### Crystals that contain aluminium: band gaps

We ran PBE+D4 calculations in CP2K for 8 crystals that contain aluminium. The table shows the resulting band gaps. All calculations start from structures relaxed with PBE. The column for mean atomic mass comes from the formula alone. With PBE+D4, calculated band gaps usually come out below the measured values. Whether each of these crystals can be made is an open question here. These calculations do not answer it. Some have never been made.

```
crystal      structure  band gap (eV)  mean atomic mass (u)
Al2Cu           I4/mcm           0.00                  39.2
AlCu              C2/m           0.00                  45.3
AlGa3SbAs3        P3m1           0.00                  72.8
LuAl3       Cu3Au type           0.00                  64.0
AlGa2InP4          R3m           0.88                  50.6
AlGaIn2O6           R3           1.81                  42.2
AlGaO3            C2/m           2.91                  28.9
Al2O3             R-3c           5.76                  20.4
```

The mean band gap is 3.49 eV for the 3 crystals that contain oxygen. It is 0.18 eV for all other entries. Crystals with a larger band gap mostly have a lower mean atomic mass. Compare AlGa2InP4 (band gap 0.88 eV, mean atomic mass 50.6 u) with Al2Cu (band gap 0.00 eV, mean atomic mass 39.2 u). Here the crystal with the larger band gap has the higher mean atomic mass.